**Calculated density of states near the Fermi level and distance to the site's neighbours of point defects in crystals that contain germanium**

For 10 point defects in crystals that contain germanium, density of states near the Fermi level and distance to the site's neighbours were computed with VASP at the r2SCAN level and are collected below.

\begin{tabular}{lrrrr}
\hline
crystal & crystal structure & defect & DOS within 0.4 eV of the Fermi level (states/eV per atom) & mean distance to neighbours (Å) \\
\hline
GePb3C2 & P3m1 & 25\% B & 0.218 & 2.36 \\
Si2GeC & P3m1 & Sb-doped, cell of 36 atoms & 0.192 & 2.46 \\
SrPd2Ge2 & I4/mmm & 25\% As & 0.500 & 2.58 \\
Pt4SiGe & Cmmm & Sb-doped, cell of 24 atoms & 0.247 & 2.63 \\
GeSn & zinc blende & 25\% In & 0.304 & 2.64 \\
W2Mo2Si5Ge3 & Amm2 & 25\% Sn & 0.335 & 2.78 \\
Ta3SiGe5 & C2 & Zr-doped, cell of 27 atoms & 0.290 & 2.82 \\
Nb5Ge3 & I4/mcm & 16.7\% Bi & 0.474 & 2.83 \\
Ti2SiGe & C2/m & 25\% As & 0.523 & 2.89 \\
Y4Ge3 & I-43d & 8.33\% As & 0.530 & 3.08 \\
\hline
\end{tabular}

Across the set, density of states near the Fermi level spans 0.192 states/eV per atom (Sb-doped Si2GeC) to 0.530 states/eV per atom (Y4Ge3 with 8.33% As). Where the density of states near the Fermi level is higher, the distance to the site's neighbours is usually larger too. This does not hold for SrPd2Ge2 with 25% As and Zr-doped Ta3SiGe5: SrPd2Ge2 with 25% As has the higher density of states near the Fermi level (0.500 states/eV per atom against 0.290 states/eV per atom), but its distance to the site's neighbours is smaller (2.58 Å against 2.82 Å).